## A table of change in volume per atom and distance to the site's neighbours for zirconium-doped crystals that contain sulfur

For 11 zirconium-doped crystals that contain sulfur, the following table gives the change in volume per atom and distance to the site's neighbours as calculated with PBEsol in the unnamed code.

| crystal | crystal structure | defect | change in volume (%) | mean distance to neighbours (Å) |
|---|---|---|---|---|
| TiS2 | I4_1/amd | Zr-doped, cell of 24 atoms | 3.0 | 2.525 |
| ZnS | wurtzite | Zr-doped, cell of 36 atoms | 2.2 | 2.492 |
| BaNbS3 | P6_3/mmc | Zr-doped, cell of 30 atoms | 1.4 | 2.545 |
| CdS | zinc blende | Zr-doped, cell of 32 atoms | 1.3 | 2.469 |
| Ti3SeS2 | Cm | Zr-doped, cell of 36 atoms | 1.3 | 2.558 |
| BaTiS4 | C2/c | Zr-doped, cell of 48 atoms | 0.9 | 2.564 |
| Cu2ZnSnS4 | I-42m | Zr-doped, cell of 32 atoms | -0.1 | 2.425 |
| LuS | rock salt | Zr-doped, cell of 32 atoms | -0.4 | 2.647 |
| BaLaAlS4 | P2_1/m | Zr-doped, cell of 28 atoms | -1.8 | 2.653 |
| YS2 | C2/m | Zr-doped, cell of 24 atoms | -2.1 | 2.652 |
| BaLa2MnS5 | I4/mcm | Zr-doped, cell of 36 atoms | -2.5 | 2.784 |

No crystal here goes above the change in volume per atom of Zr-doped TiS2, which is 3.0 %, or below that of Zr-doped BaLa2MnS5, which is -2.5 %. On the whole, crystals with a larger distance to the site's neighbours have a smaller change in volume per atom, though not every pair follows this. Zr-doped BaNbS3 goes against this: its distance to the site's neighbours is larger than that of Zr-doped Cu2ZnSnS4 (2.545 Å against 2.425 Å), yet its change in volume per atom is larger (1.4 % against -0.1 %). Zr-doped TiS2 and Zr-doped CdS also go against the trend: Zr-doped TiS2 has the larger distance to the site's neighbours (2.525 Å against 2.469 Å), yet its change in volume per atom of 3.0 % is larger than the 1.3 % of Zr-doped CdS. If we split the table, the 3 crystals that contain titanium come to a mean change in volume per atom of 1.7 %, against -0.2 % for all others.